The 12 crystals of space group Fm-3m below are listed with their density, density of states near the Fermi level and volume per atom, computed by PBEsol in the unnamed code. The column of mean atomic mass is obtained directly from the composition.

```
crystal    mean atomic mass (u)  density (g/cm³)  DOS within 0.2 eV of the Fermi level (states/eV per atom)  volume per atom (Å³)
YH3                       22.98            4.600                                                       0.09                 8.296
Ca2LiOsO6                 37.33            5.634                                                       0.40                11.003
Sr2TiMoO6                 41.51            5.719                                                       0.31                12.052
Ba2ScRuO6                 51.67            6.503                                                       0.29                13.193
Li3Au                     54.45            6.016                                                       0.33                15.029
AlCu7                     58.98            8.395                                                       0.27                11.665
Y6Al2N                    66.82            4.672                                                       0.69                23.749
InCu6Sn                   76.85            9.324                                                       0.28                13.686
Nb3Mo                     93.67            9.240                                                       1.05                16.833
TaMo3                    117.20           12.312                                                       0.49                15.807
VAu7                     178.72           17.658                                                       0.72                16.806
Ta3W                     181.67           17.693                                                       1.01                17.051
```

Nb3Mo has the highest density of states near the Fermi level in the table, 1.05 states/eV per atom. The lowest is that of YH3, 0.09 states/eV per atom. The table shows a broad positive relation between volume per atom and density of states near the Fermi level: a larger volume per atom usually accompanies a higher density of states near the Fermi level. Counter to this, InCu6Sn combines a larger volume per atom than Ca2LiOsO6 (13.686 Å³ against 11.003 Å³) with a lower density of states near the Fermi level (0.28 states/eV per atom against 0.40 states/eV per atom).